### Table of density, formation energy, volume per atom and maximum atomic spin moment for crystals that contain oxygen

The table lists 8 crystals that contain oxygen together with their density, formation energy, volume per atom and maximum atomic spin moment, as calculated with PBE in the unnamed code.

\begin{tabular}{lrrrrr}
\hline
crystal & structure & density (g/cm³) & formation energy (eV/atom) & volume per atom (Å³) & max. spin moment of an atom (μB) \\
\hline
Ti3WO8 & P1 & 6.24 & -2.66 & 10.103 & 0.393 \\
FeO & P4\_2/mmc & 5.87 & -0.90 & 10.156 & 1.852 \\
Cu2GeSnO6 & R3 & 6.28 & -1.04 & 10.966 & 0.660 \\
La2MnAlO6 & P4/mmm & 6.60 & -2.90 & 11.463 & 2.845 \\
TiVO4 & Cm & 3.80 & -2.69 & 11.842 & 0.906 \\
SrMn2O4 & I4\_1/a & 4.88 & -2.08 & 12.702 & 2.949 \\
Sr2ZrMnO6 & P4/mmm & 5.41 & -2.75 & 12.808 & 2.385 \\
CeGd3O4 & Amm2 & 7.05 & -2.67 & 19.892 & 6.832 \\
\hline
\end{tabular}

At the top end of the density column is CeGd3O4 (7.05 g/cm³), and at the bottom end is TiVO4 (3.80 g/cm³). Across these crystals, the density does not follow the maximum atomic spin moment in any obvious direction.